# Calculated in-plane Young's modulus and mean nearest-neighbour distance of sheets that contain sulfur

The data set covers 13 sheets that contain sulfur. Their in-plane Young's modulus and mean nearest-neighbour distance are computed values, from r2SCAN calculations run in the unnamed code.

```
crystal     in-plane Young's modulus (N/m)  mean nearest-neighbour distance (Å)
ZrHf2Se3S3                            76.4                                2.589
NbSeS                                 90.4                                2.520
ZrSeS                                 73.3                                2.612
Al2SeS                                81.6                                2.382
AlGa5Se3S3                            81.9                                2.387
GaInTeS                               53.6                                2.578
TiS3                                  95.4                                2.245
Ga6TeSe3S2                            77.4                                2.431
VS2                                   99.9                                2.360
Ga6Te2Se3S                            73.4                                2.448
Bi2S3                                 34.1                                2.623
MoTeS                                 97.0                                2.525
Ga2SeS                                82.8                                2.399
```

Of the crystals listed, Bi2S3 has the lowest in-plane Young's modulus (34.1 N/m) and VS2 the highest (99.9 N/m). There is a broad tendency for a higher in-plane Young's modulus to go with a smaller mean nearest-neighbour distance. MoTeS and Al2SeS go against this tendency. The in-plane Young's modulus of MoTeS is higher (97.0 N/m compared with 81.6 N/m), but its mean nearest-neighbour distance, at 2.525 Å, is larger than the 2.382 Å of Al2SeS.